Computed volume per atom, formation energy and density of crystals of space group P-6m2 that contain nitrogen

This entry collects the volume per atom, formation energy and density of 11 crystals of space group P-6m2 that contain nitrogen. All values come from WC calculations run in SIESTA.

| crystal | volume per atom (Å³) | formation energy (eV/atom) | density (g/cm³) |
|---|---|---|---|
| HfNbN2 | 11.00 | −1.790 | 11.3 |
| ZrWN2 | 12.69 | −1.115 | 9.9 |
| Sc5AlN6 | 12.74 | −2.072 | 3.6 |
| Nb5C2N3 | 11.01 | −1.069 | 8.0 |
| Zr5C2N3 | 12.65 | −1.172 | 6.9 |
| TaNbN2 | 10.75 | −1.554 | 11.7 |
| TaW2N3 | 10.35 | −0.811 | 15.8 |
| W2MoN3 | 10.16 | −0.566 | 13.8 |
| HfTaN2 | 10.95 | −1.781 | 14.7 |
| Ba6AgBiN2 | 32.34 | −0.772 | 6.0 |
| Nb4N2O | 12.51 | −1.133 | 7.9 |

- At 15.8 g/cm³, the density of TaW2N3 is the highest listed, whereas that of Sc5AlN6, at 3.6 g/cm³, is the lowest.
- There is a broad tendency for the density to move opposite to the volume per atom, so that a larger volume per atom mostly comes with a lower density.
- Among the crystals that break the pattern are ZrWN2 and Nb4N2O, where a larger volume per atom for ZrWN2 (12.69 Å³ against 12.51 Å³) goes with a higher density (9.9 g/cm³ against 7.9 g/cm³).
- Each atom of ZrWN2 takes up more room than in Nb4N2O, yet ZrWN2 is denser. The explanation is the mean atomic mass, which is 75.77 u for ZrWN2 and only 59.38 u for Nb4N2O.